Using CP2K with PBE+D3, band gap, volume per atom and density were computed for 10 crystals that contain oxygen, and these values make up the table below.

<table>
<tr><th>crystal</th><th>structure</th><th>band gap (eV)</th><th>volume per atom (Å³)</th><th>density (g/cm³)</th></tr>
<tr><td>LiH2ClO</td><td>Cmcm</td><td>5.55</td><td>10.9</td><td>1.841</td></tr>
<tr><td>SiO2</td><td>R32</td><td>5.63</td><td>16.0</td><td>2.075</td></tr>
<tr><td>Si3GeO8</td><td>C2</td><td>4.64</td><td>14.0</td><td>2.820</td></tr>
<tr><td>MgZnO2</td><td>R3m</td><td>1.55</td><td>12.3</td><td>4.115</td></tr>
<tr><td>Mg3Zn4O7</td><td>R3m</td><td>1.06</td><td>12.3</td><td>4.291</td></tr>
<tr><td>CdCO3</td><td>R-3c</td><td>2.70</td><td>11.9</td><td>4.806</td></tr>
<tr><td>ZnSnO2</td><td>P4mm</td><td>1.52</td><td>17.0</td><td>5.262</td></tr>
<tr><td>BaGeO3</td><td>R32</td><td>0.62</td><td>14.9</td><td>5.742</td></tr>
<tr><td>HgO</td><td>Pnma</td><td>1.09</td><td>17.6</td><td>10.220</td></tr>
<tr><td>AuHg3O2</td><td>Pmma</td><td>0.00</td><td>19.3</td><td>11.891</td></tr>
</table>

Reading down the column, AuHg3O2 has the largest volume per atom, 19.3 Å³, and LiH2ClO the smallest, 10.9 Å³. Volume per atom and density tend to move together here, a larger volume per atom mostly coming with a higher density.

Compare SiO2 with CdCO3. With 16.0 Å³ against 11.9 Å³, SiO2 has the larger volume per atom, and still its density is lower: 2.075 g/cm³ against 4.806 g/cm³. The relation we use is simple: density is mean atomic mass divided by volume per atom, and for masses in u and volumes in Å³ the result is multiplied by 1.6605 to give g/cm³.